# Maximum zone-centre phonon frequency without LO shift and Fermi velocity of crystals of space group P-3m1

Calculated quantities: maximum zone-centre phonon frequency without LO shift and Fermi velocity. Set: 7 crystals of space group P-3m1. Method: PBE. Program: Quantum ESPRESSO.

| crystal | max. phonon at Γ, no LO shift (cm⁻¹) | mean Fermi velocity (×10⁵ m/s) |
|---|---|---|
| RuW2 | 176.0 | 4.1 |
| W2Mo | 224.1 | 7.6 |
| ZnPtGe2 | 226.0 | 7.5 |
| MnCrSe2 | 226.7 | 3.5 |
| RuMoN2 | 505.8 | 3.7 |
| WMoN2 | 604.8 | 7.2 |
| Hf2CN | 699.0 | 5.4 |

Of all entries, W2Mo has the highest Fermi velocity, 7.6 ×10⁵ m/s, and MnCrSe2 the lowest, 3.5 ×10⁵ m/s. In this set of crystals, Fermi velocity shows no clear dependence on maximum zone-centre phonon frequency without LO shift. W2Mo and MnCrSe2 have nearly the same maximum zone-centre phonon frequency without LO shift (224.1 cm⁻¹ and 226.7 cm⁻¹) but clearly different Fermi velocities (7.6 ×10⁵ m/s and 3.5 ×10⁵ m/s).